Below are 6 films that contain silicon with their density of states near the Fermi level and work function, as calculated using CP2K with PBEsol. Prior to the calculations, each structure was relaxed with r2SCAN.

```
crystal        crystal structure    film  DOS within 0.2 eV of the Fermi level (states/eV per atom)  work function (eV)
NiPdSiGe(010)             Pmc2_1   5.9 Å                                                        0.5                4.29
MoSiC2(11-20)                R3m   6.2 Å                                                        0.3                4.64
HfTiSi2(010)              P2_1/m   7.4 Å                                                        0.6                3.86
CoIrSiGe(001)               P2_1   4.7 Å                                                        0.4                4.98
Pd5PtSi3(010)               Amm2  11.1 Å                                                        0.3                4.74
Mo2Si3Ge(010)               Amm2   4.6 Å                                                        0.6                4.39
```

Density of states near the Fermi level and work function tend to move in opposite directions here, with some exceptions. One exception: CoIrSiGe(001) has the higher density of states near the Fermi level (0.4 states/eV per atom against 0.3 states/eV per atom for MoSiC2(11-20)), yet its work function (4.98 eV) is larger than that of MoSiC2(11-20) (4.64 eV).